### Crystals of the WC type, degree of spin polarisation near the Fermi level and lattice parameter a

The table holds 7 crystals of the WC type with their degree of spin polarisation near the Fermi level and lattice parameter a, all calculated with PBEsol using the unnamed code.

```
crystal,degree of spin polarisation (%),a (Å)
TiAu,5.67,2.904
ErV,60.31,2.984
CoPt,62.38,2.680
ErNb,65.70,3.085
ErTa,68.04,3.072
ErSc,72.68,3.362
CoPd,73.10,2.654
```

I get the smallest lattice parameter a for CoPd (2.654 Å) and the largest lattice parameter a for ErSc (3.362 Å). I find no clear relation between the lattice parameter a and the degree of spin polarisation near the Fermi level in this table. I followed one element down its group: ErV 2.984 Å, ErNb 3.085 Å, ErTa 3.072 Å. The lattice parameter a goes up at some steps and down at others.